**Point defects in crystals that contain sulfur: gap between filled and empty levels and defect formation energy**

Here are 8 point defects in crystals that contain sulfur. For each one the table gives the gap between filled and empty levels and defect formation energy. These are calculated values, from rVV10 runs in Quantum ESPRESSO.

```
crystal      crystal structure                                             defect  gap between filled and empty levels (eV)  defect formation energy (eV)
Ge4TeSeS2                   Pm                Ge-on-Se antisite, cell of 32 atoms                                      0.00                         2.071
Ge8Te3Se3S2                 Pm                  Te interstitial, cell of 33 atoms                                      0.51                         1.997
Mo4Te3Se3S2               P3m1         Te vacancy (site 1 of 3), cell of 35 atoms                                      0.00                         1.763
PdSeS                   P2_1/c                Pd-on-Se antisite, cell of 24 atoms                                      0.00                         1.173
WMo3Te4S4                 P3m1   W-on-Mo antisite (site 2 of 3), cell of 36 atoms                                      0.00                         0.228
Sn2SeS                  Pmn2_1                 S-on-Se antisite, cell of 32 atoms                                      0.79                        -0.263
Ge4TeSe2S                   Pm   S-on-Se antisite (site 1 of 2), cell of 32 atoms                                      0.70                        -0.281
Ge3SnSe2S2                  Pm  Sn-on-Ge antisite (site 4 of 4), cell of 32 atoms                                      0.91                        -0.318
```

Here defect formation energy and gap between filled and empty levels mostly move in opposite directions. A higher defect formation energy usually comes with a smaller gap between filled and empty levels. Compare the Te interstitial in Ge8Te3Se3S2 and the W-on-Mo antisite in WMo3Te4S4. The Te interstitial in Ge8Te3Se3S2 has the higher defect formation energy, 1.997 eV against 0.228 eV. But its gap between filled and empty levels, 0.51 eV, is larger than the 0.00 eV of the W-on-Mo antisite in WMo3Te4S4. We treat neutral defects only. Their energies refer to exchange of atoms with the pure elements.